The table lists the ionisation energy, band gap and electron affinity of 11 films with (11-20) faces, calculated with AM05 in SIESTA. All structures used here had previously been relaxed with PBEsol.

| crystal | crystal structure | film | ionisation energy (eV) | band gap (eV) | electron affinity (eV) |
|---|---|---|---|---|---|
| LuYO3(11-20) | P6_3/mmc | 7.3 Å | 4.215 | 2.9 | 1.27 |
| CdSiCS(11-20) | P3m1 | 10.0 Å | 4.545 | 0.8 | 3.73 |
| GaCuTeS(11-20) | R3m | 7.9 Å | 4.688 | 0.8 | 3.88 |
| AlGaB2N4(11-20) | P3m1 | 4.3 Å | 4.885 | 1.6 | 3.33 |
| Ge3TeSeS(11-20) | P3m1 | 4.0 Å | 4.895 | 1.1 | 3.81 |
| ScZn2Te3H(11-20) | P-6m2 | 5.8 Å | 5.032 | 0.7 | 4.37 |
| K5Br2Cl3(11-20) | R-3m | 6.8 Å | 5.157 | 4.4 | 0.75 |
| Cd2Hg2Te3Se(11-20) | P3m1 | 11.3 Å | 5.205 | 1.1 | 4.12 |
| InAgGe2O6(11-20) | R-3 | 5.2 Å | 5.622 | 1.0 | 4.64 |
| ZnHgS2(11-20) | P3m1 | 7.9 Å | 5.895 | 1.9 | 4.04 |
| CdAs2O6(11-20) | P-31m | 9.8 Å | 7.446 | 1.4 | 6.01 |

The electron affinity ranges from 0.75 eV for K5Br2Cl3(11-20) to 6.01 eV for CdAs2O6(11-20). There is a broad tendency for the electron affinity and the ionisation energy to rise together, with some exceptions. The tendency does not hold for GaCuTeS(11-20) and K5Br2Cl3(11-20). Although GaCuTeS(11-20) has a larger electron affinity (3.88 eV, against 0.75 eV for K5Br2Cl3(11-20)), its ionisation energy of 4.688 eV is lower than the 5.157 eV of K5Br2Cl3(11-20). Another exception is ScZn2Te3H(11-20), whose electron affinity of 4.37 eV is larger than the 4.04 eV of ZnHgS2(11-20), while its ionisation energy of 5.032 eV is nonetheless lower than that of ZnHgS2(11-20), which is 5.895 eV. Splitting the table, the 3 crystals that contain cadmium give a mean electron affinity of 4.62 eV, while the others give 3.26 eV.